Calculated with WC in GPAW: minimum direct gaps of 10 crystals of four elements. All crystals were relaxed with r2SCAN first. Unlike the other columns, the mean atomic mass needs no calculation. The formula fixes it.

```
crystal,structure,minimum direct gap (eV),mean atomic mass (u)
Mg3CdTeS3,P3m1,0.882,51.1
Ba4NbInO8,C2/m,2.927,63.2
Mg3Zn2CdTe6,P31m,1.237,90.1
Cd3TeSeS,Imm2,0.360,96.0
K2GaBO4,F-43m,3.459,27.8
Al3InSb3As,Cm,0.284,79.5
TiIr2WO8,Cmm2,0.656,62.0
Sr2NbBiO6,Amm2,3.401,57.3
Mg2SiH2O5,Imm2,4.727,15.9
Ti2SnPb3O9,P4/mmm,1.725,65.3
```

Crystals with a larger minimum direct gap mostly have a lower mean atomic mass. Against the trend, Ba4NbInO8 has a larger minimum direct gap than Mg3CdTeS3, 2.927 eV against 0.882 eV, and a mean atomic mass that is higher, 63.2 u against 51.1 u. Also against the tendency: Mg3Zn2CdTe6 has a larger minimum direct gap than TiIr2WO8 (1.237 eV and 0.656 eV), while its mean atomic mass is higher (90.1 u and 62.0 u). The minimum direct gap ranges from 0.284 eV for Al3InSb3As to 4.727 eV for Mg2SiH2O5. Averaged over the 6 crystals that contain oxygen, the minimum direct gap comes to 2.816 eV. Over the others it comes to 0.691 eV.